## Sheets that contain sulfur: net spin moment per atom and band gap

For 8 sheets that contain sulfur, we calculated net spin moment per atom and band gap with WC in GPAW. The results are in the table. All crystal structures had been relaxed with PBE before these calculations.

```
crystal,net moment per atom (μB),band gap (eV)
Cr2Si2Te5S,0.600,0.6
MnPtSe2S2,0.500,0.4
VSn3S8,0.083,0.0
MnPtSe3S,0.500,0.4
VSnSe2S2,0.135,0.0
VSeS,0.179,0.0
MnPtSeS3,0.500,0.5
MnPtS4,0.500,0.6
```

The net spin moment per atom is largest for Cr2Si2Te5S, with 0.600 μB, and smallest for VSn3S8, with 0.083 μB. Crystals with a larger band gap mostly have a larger net spin moment per atom as well. Of the crystals, 3 contain vanadium. Their mean net spin moment per atom is 0.132 μB, against 0.520 μB for the others.